The table below lists the formation energy, mean nearest-neighbour distance, band gap and density of 10 crystals of space group P6_3mc that contain oxygen, all calculated with PBEsol in VASP. Keep in mind that PBEsol tends to give band gaps smaller than those found in measurements.

```json
[
  {"crystal": "VAlO4", "formation energy (eV/atom)": -2.68, "mean nearest-neighbour distance (Å)": 1.709, "band gap (eV)": 3.372, "density (g/cm³)": 1.86},
  {"crystal": "AlPO4", "formation energy (eV/atom)": -2.72, "mean nearest-neighbour distance (Å)": 1.559, "band gap (eV)": 5.454, "density (g/cm³)": 1.91},
  {"crystal": "AlNO4", "formation energy (eV/atom)": -0.91, "mean nearest-neighbour distance (Å)": 1.404, "band gap (eV)": 4.563, "density (g/cm³)": 1.98},
  {"crystal": "SiGe6O8", "formation energy (eV/atom)": -1.54, "mean nearest-neighbour distance (Å)": 1.825, "band gap (eV)": 2.564, "density (g/cm³)": 4.12},
  {"crystal": "Ti3NbO8", "formation energy (eV/atom)": -2.96, "mean nearest-neighbour distance (Å)": 1.952, "band gap (eV)": 0.000, "density (g/cm³)": 4.35},
  {"crystal": "CaGaAsO", "formation energy (eV/atom)": -1.65, "mean nearest-neighbour distance (Å)": 2.127, "band gap (eV)": 1.612, "density (g/cm³)": 4.47},
  {"crystal": "MgSn4O5", "formation energy (eV/atom)": -1.31, "mean nearest-neighbour distance (Å)": 2.139, "band gap (eV)": 0.385, "density (g/cm³)": 5.40},
  {"crystal": "CdHBrO", "formation energy (eV/atom)": -1.08, "mean nearest-neighbour distance (Å)": 1.756, "band gap (eV)": 1.548, "density (g/cm³)": 5.41},
  {"crystal": "CdO", "formation energy (eV/atom)": -1.02, "mean nearest-neighbour distance (Å)": 2.196, "band gap (eV)": 0.000, "density (g/cm³)": 6.53},
  {"crystal": "SiPb6O8", "formation energy (eV/atom)": -1.50, "mean nearest-neighbour distance (Å)": 2.005, "band gap (eV)": 2.284, "density (g/cm³)": 7.88}
]
```

- There is a clear tendency here for a larger mean nearest-neighbour distance to come with a smaller band gap.
- Compare CaGaAsO with Ti3NbO8. CaGaAsO has a larger mean nearest-neighbour distance, 2.127 Å against 1.952 Å, and still its band gap, at 1.612 eV, is larger than that of Ti3NbO8, at 0.000 eV.
- Split the table in two. The 3 crystals that contain aluminium average 4.463 eV in band gap, the others 1.199 eV.